Maximum shift of a host atom and density of states near the Fermi level of point defects in crystals that contain niobium

The values in the following table are the maximum shift of a host atom and density of states near the Fermi level of 13 point defects in crystals that contain niobium. I obtained them from r2SCAN calculations carried out in the unnamed plane-wave code.

| crystal | crystal structure | defect | max. shift of a host atom (Å) | DOS within 0.4 eV of the Fermi level (states/eV per atom) |
|---|---|---|---|---|
| Ta2NbN3 | P3 | Nb vacancy (3-fold site), cell of 35 atoms | 0.04 | 0.206 |
| Hf5NbC6 | P-3m1 | C vacancy (site 1 of 3), cell of 47 atoms | 0.08 | 0.215 |
| NbAl10Mo | R-3 | Al-on-Mo antisite, cell of 48 atoms | 0.09 | 0.250 |
| TiNbAl6 | Cmmm | Nb-on-Ti antisite, cell of 48 atoms | 0.02 | 0.286 |
| ZrHf2NbN4 | Cmmm | N vacancy (next to 4 Hf, 1 Nb and 1 Zr), cell of 31 atoms | 0.14 | 0.330 |
| TiNbSi4 | F222 | Si vacancy (10-fold site), cell of 35 atoms | 0.12 | 0.331 |
| Ta5NbN3 | Cm | Nb-on-Ta antisite (site 3 of 3), cell of 27 atoms | 0.01 | 0.348 |
| Nb2GaC | P6_3/mmc | Ga interstitial, cell of 33 atoms | 0.89 | 0.388 |
| Ta5NbC3 | Cm | Nb-on-C antisite (next to 1 Nb and 5 Ta), cell of 36 atoms | 0.66 | 0.393 |
| TiNb3C2N2 | P-6m2 | C vacancy, cell of 31 atoms | 0.08 | 0.440 |
| NbCrW2P2 | P4mm | W-on-Nb antisite, cell of 24 atoms | 0.03 | 0.495 |
| Nb4Sn3 | I4/mmm | Sn vacancy (14-fold site), cell of 34 atoms | 0.13 | 0.596 |
| Nb3Ir | Pm-3n | Ir vacancy, cell of 31 atoms | 0.02 | 0.773 |

Sorting the crystals by maximum shift of a host atom brings no clear order into their density of states near the Fermi level. Of the crystals listed, the Ir vacancy in Nb3Ir has the highest density of states near the Fermi level, 0.773 states/eV per atom, and the Nb vacancy in Ta2NbN3 the lowest, 0.206 states/eV per atom.